For 7 crystals that contain lead, the following table gives the maximum zone-centre phonon frequency without LO shift and minimum optical phonon frequency. All values were calculated with PET-OMAD-S, using UPET 0.3.1.

| crystal | max. phonon at Γ, no LO shift (cm⁻¹) | min. optical phonon at Γ (cm⁻¹) |
|---|---|---|
| ZnPb2TeSe2 (Immm) | 128.3 | -50.4 |
| Pb6Te3Se2S (C2/m) | 150.9 | 32.8 |
| Pt3Pb (Cu3Au type) | 154.7 | 83.4 |
| ZnPbSe2 (I4/mcm) | 220.0 | -39.2 |
| AlCu6Pb (Pmm2) | 301.4 | 81.8 |
| ScPb2BiS6 (Fm-3m) | 388.6 | -163.6 |
| Zr3PbO4F6 (Fm-3m) | 642.0 | 53.6 |

Of all the crystals listed, Zr3PbO4F6 has the highest maximum zone-centre phonon frequency without LO shift (642.0 cm⁻¹) and ZnPb2TeSe2 the lowest (128.3 cm⁻¹). Knowing the maximum zone-centre phonon frequency without LO shift of a crystal in this table tells us little about its minimum optical phonon frequency. Dividing the table into the 3 crystals that contain selenium and those that do not gives mean maximum zone-centre phonon frequency without LO shift values of 166.4 cm⁻¹ and 371.7 cm⁻¹ respectively. A negative entry in this table of phonon frequencies should be read as an imaginary frequency, and it indicates that the structure is unstable in this form.